### Calculated defect formation energy, outward shift of the neighbours, density of states near the Fermi level and maximum shift of a host atom of point defects in crystals that contain carbon

We report the defect formation energy, outward shift of the neighbours, density of states near the Fermi level and maximum shift of a host atom of 10 point defects in crystals that contain carbon, calculated at the PBEsol level with VASP.

\begin{tabular}{lrrrrrr}
\hline
crystal & crystal structure & defect & defect formation energy (eV) & mean outward shift of neighbours (Å) & DOS within 0.4 eV of the Fermi level (states/eV per atom) & max. shift of a host atom (Å) \\
\hline
Si3C & P3m1 & Si vacancy (site 1 of 9), cell of 35 atoms & -0.789 & -0.536 & 0.200 & 0.68 \\
Al3InC3 & P-6m2 & Al-on-In antisite, cell of 28 atoms & -0.694 & -0.194 & 0.233 & 0.19 \\
HfTiCN & R3m & C vacancy (next to 6 Ti), cell of 31 atoms & 0.987 & 0.101 & 0.275 & 0.12 \\
TaNbC2 & R-3m & Nb vacancy, cell of 27 atoms & 4.470 & 0.029 & 0.281 & 0.10 \\
ZrHf2C3 & P-3m1 & Hf vacancy, cell of 23 atoms & 9.843 & 0.093 & 0.298 & 0.10 \\
Sc2CO & R-3m & C vacancy, cell of 27 atoms & 0.813 & 0.091 & 0.180 & 0.09 \\
Ti3NbC2 & Imm2 & Nb vacancy, cell of 23 atoms & 4.573 & 0.025 & 0.646 & 0.09 \\
Si4GeC & Imm2 & Si-on-Ge antisite, cell of 30 atoms & -0.410 & -0.078 & 0.094 & 0.09 \\
TaW2C3 & P-6m2 & C vacancy (next to 6 W), cell of 23 atoms & 2.223 & 0.020 & 0.349 & 0.04 \\
Nb2CN & P-3m1 & C-on-N antisite, cell of 36 atoms & 1.816 & -0.008 & 0.411 & 0.02 \\
\hline
\end{tabular}

Crystals with a higher defect formation energy tend to have a higher density of states near the Fermi level as well. The trend does not hold for the Nb vacancy in TaNbC2 and the C-on-N antisite in Nb2CN. Although the Nb vacancy in TaNbC2 has the higher defect formation energy (4.470 eV versus 1.816 eV), its density of states near the Fermi level of 0.281 states/eV per atom is lower than the 0.411 states/eV per atom of the C-on-N antisite in Nb2CN. Likewise, the C vacancy in Sc2CO combines a higher defect formation energy than the Al-on-In antisite in Al3InC3 (0.813 eV compared with -0.694 eV) with a density of states near the Fermi level that is lower (0.180 states/eV per atom compared with 0.233 states/eV per atom). The defect formation energy is highest for the Hf vacancy in ZrHf2C3 (9.843 eV) and lowest for the Si vacancy in Si3C (-0.789 eV).

Energies are given for neutral defects, where atoms are exchanged with the pure elements.